For 13 crystals of four elements, the shear modulus and Poisson's ratio given here were obtained from calculations with SevenNet-l3i5, performed in SevenNet.

| crystal | structure | shear modulus (GPa) | Poisson's ratio |
|---|---|---|---|
| ZrHf3Si2Ge2 | Pm | 55.48 | 0.304 |
| Cs2HgPBr6 | P4/mmm | 11.32 | 0.299 |
| SiGeSn2O8 | Pm | 108.79 | 0.272 |
| HfTa4NbSi12 | I222 | 85.38 | 0.296 |
| Y2VPO8 | I-4m2 | 48.48 | 0.332 |
| MnFeCo3Ni3 | P4mm | 80.14 | 0.245 |
| TaNb2P2C | Cm | 96.22 | 0.313 |
| TaSi3Ge2C2 | Pm | 38.48 | 0.358 |
| LiHf2BiO6 | R3 | 52.33 | 0.283 |
| InCuAgSn | Pmn2_1 | 6.39 | 0.448 |
| VAl6GaO12 | R3 | 111.61 | 0.288 |
| Al2CuAuO4 | P-6m2 | 65.67 | 0.330 |
| LiAgBi2O6 | R3 | 10.80 | 0.421 |

The highest shear modulus in the table belongs to VAl6GaO12, with 111.61 GPa. The lowest shear modulus is that of InCuAgSn, with 6.39 GPa. Crystals with a higher Poisson's ratio generally have a lower shear modulus, although the relation is not strict. A counterexample is provided by TaNb2P2C and LiHf2BiO6. With a Poisson's ratio of 0.313, TaNb2P2C exceeds the 0.283 of LiHf2BiO6 in this respect, yet its shear modulus is higher: 96.22 GPa, as opposed to 52.33 GPa for LiHf2BiO6. For LiHf2BiO6 the Poisson's ratio is 0.283 and for VAl6GaO12 it is 0.288, almost the same value, while the shear modulus amounts to 52.33 GPa for the former and 111.61 GPa for the latter.